Band gap, formation energy and volume per atom of selected crystals that contain strontium

Using Quantum ESPRESSO at the PBEsol level, the band gap, formation energy and volume per atom were obtained for 8 crystals that contain strontium. They are listed below.

| crystal | structure | band gap (eV) | formation energy (eV/atom) | volume per atom (Å³) |
|---|---|---|---|---|
| SrCuP | P6_3/mmc | 0.0 | -0.8558 | 20.0 |
| Sr2Bi | I4/mmm | 0.0 | -0.7992 | 37.7 |
| Sr2ZrRuO6 | C2/m | 0.0 | -2.6569 | 12.8 |
| Sr2TiNbO6 | I4/m | 0.0 | -3.1352 | 12.3 |
| SrLa2Cu2O6 | I4/mmm | 0.0 | -2.3537 | 13.1 |
| Sr3Co2Br2O5 | I4/mmm | 0.0 | -1.9837 | 16.0 |
| Sr3La | Cu3Au type | 0.0 | 0.1824 | 46.5 |
| Sr2ScNbO6 | I4/mmm | 2.7 | -3.2128 | 13.1 |

The largest volume per atom belongs to Sr3La (46.5 Å³) and the smallest to Sr2TiNbO6 (12.3 Å³). The volume per atom and the formation energy tend to rise together. Sr2ScNbO6 and Sr2ZrRuO6 go against this: Sr2ScNbO6 has the larger volume per atom (13.1 Å³ against 12.8 Å³), yet its formation energy is lower (-3.2128 eV/atom against -2.6569 eV/atom). The 5 crystals that contain oxygen have a mean volume per atom of 13.5 Å³. The others average 34.7 Å³.